# Computed substitution energy and density of states near the Fermi level for point defects in crystals that contain tellurium

For 11 point defects in crystals that contain tellurium, the following table gives the substitution energy and density of states near the Fermi level as calculated with r2SCAN+rVV10 in VASP.

| crystal | crystal structure | defect | substitution energy (eV) | DOS within 0.4 eV of the Fermi level (states/eV per atom) |
|---|---|---|---|---|
| In2Te3 | R-3m | Re-doped, cell of 35 atoms | 1.73 | 0.3 |
| SiTe2 | CdI2 type | Pt-doped, cell of 27 atoms | -1.85 | 0.3 |
| Ge3Bi2Te6 | R3m | I-doped, cell of 33 atoms | 0.17 | 0.3 |
| NbMoTeSe3 | P3m1 | Fe-doped, cell of 24 atoms | 1.75 | 0.2 |
| Hf2Te3Se | P3m1 | Bi-doped, cell of 24 atoms | 1.90 | 0.4 |
| Ge2Sb2Te5 | P-3m1 | Au-doped, cell of 36 atoms | 0.20 | 0.2 |
| InGe2SbTe5 | P3m1 | I-doped, cell of 36 atoms | -0.11 | 0.3 |
| NbWTe2S2 | P-6m2 | In-doped, cell of 24 atoms | 2.88 | 0.6 |
| Zr2TiWTe8 | P-1 | Sc-doped, cell of 36 atoms | -0.40 | 0.5 |
| NiTeSe | P3m1 | Co-doped, cell of 27 atoms | 0.05 | 0.4 |
| TiMoTe2S2 | P-6m2 | Sc-doped, cell of 24 atoms | -1.66 | 0.6 |

Looking down the substitution energy column, the largest value belongs to In-doped NbWTe2S2 (2.88 eV) and the smallest to Pt-doped SiTe2 (-1.85 eV). In this table, the substitution energy and the density of states near the Fermi level show no clear relation to each other. The defect energies are for neutral defects, with atoms exchanged with the pure elements.